### Crystals of space group C2/m that contain nitrogen: density of states near the Fermi level and lattice parameter c

Here are 8 crystals of space group C2/m that contain nitrogen with their density of states near the Fermi level and lattice parameter c. These values come from LDA calculations run in CP2K.

| crystal | DOS within 0.2 eV of the Fermi level (states/eV per atom) | c (Å) |
|---|---|---|
| Ti4CN3 | 0.347 | 5.1322 |
| HgSe3N | 0.381 | 6.5966 |
| ZnSe3N | 0.234 | 6.7517 |
| CdSe3N | 0.274 | 6.9036 |
| CuTe2C2N2 | 0.128 | 7.1465 |
| ZnTe3N | 0.479 | 7.2056 |
| Ti5CN4 | 0.333 | 7.2566 |
| Zr2Ti3N5 | 0.384 | 7.4999 |

The highest density of states near the Fermi level in the table belongs to ZnTe3N (0.479 states/eV per atom). The lowest belongs to CuTe2C2N2 (0.128 states/eV per atom). For these crystals, knowing the lattice parameter c doesn't tell you much about the density of states near the Fermi level. Although ZnTe3N and Ti5CN4 nearly match in lattice parameter c (7.2056 Å, 7.2566 Å), their density of states near the Fermi level values of 0.479 states/eV per atom and 0.333 states/eV per atom are clearly apart.